In the following table, 9 crystals that contain oxygen are compared by their formation energy and band gap, as calculated with PBE in SIESTA. Values of the mean atomic mass come from the chemical formula alone and are not outputs of the calculations.

| crystal | structure | formation energy (eV/atom) | mean atomic mass (u) | band gap (eV) |
|---|---|---|---|---|
| GeSnO4 | P2_12_12 | -1.50 | 43 | 0.827 |
| Na3TaNb2O9 | P-3m1 | -2.61 | 39 | 1.677 |
| HfSi2SnO8 | P-1 | -2.40 | 40 | 2.394 |
| Ba3CaP2O | P4/mmm | -1.36 | 76 | 0.000 |
| CaHfRu2O6 | R32 | -2.02 | 52 | 0.000 |
| Sc2GaInO6 | P-3m1 | -2.59 | 37 | 1.922 |
| Ba3ZrHfSnO9 | Amm2 | -3.05 | 63 | 3.287 |
| AlCoBi2O6 | P4/mmm | -1.44 | 60 | 0.000 |
| TiNbPb2O6 | P4/mmm | -2.31 | 65 | 0.000 |

Among these crystals, Ba3CaP2O shows the highest formation energy (-1.36 eV/atom), while Ba3ZrHfSnO9 shows the lowest (-3.05 eV/atom). There is a general tendency for the band gap to be smaller when the formation energy is higher. Against this tendency, the band gap of GeSnO4 is larger than that of TiNbPb2O6, 0.827 eV as opposed to 0.000 eV, even though GeSnO4 has the higher formation energy of the two (-1.50 eV/atom as opposed to -2.31 eV/atom). HfSi2SnO8 likewise departs from the trend. Its formation energy (-2.40 eV/atom) is higher than that of Na3TaNb2O9 (-2.61 eV/atom), while its band gap, at 2.394 eV, is larger than the 1.677 eV of Na3TaNb2O9. The 3 crystals that contain hafnium have a mean formation energy of -2.49 eV/atom, compared with -1.97 eV/atom for the rest.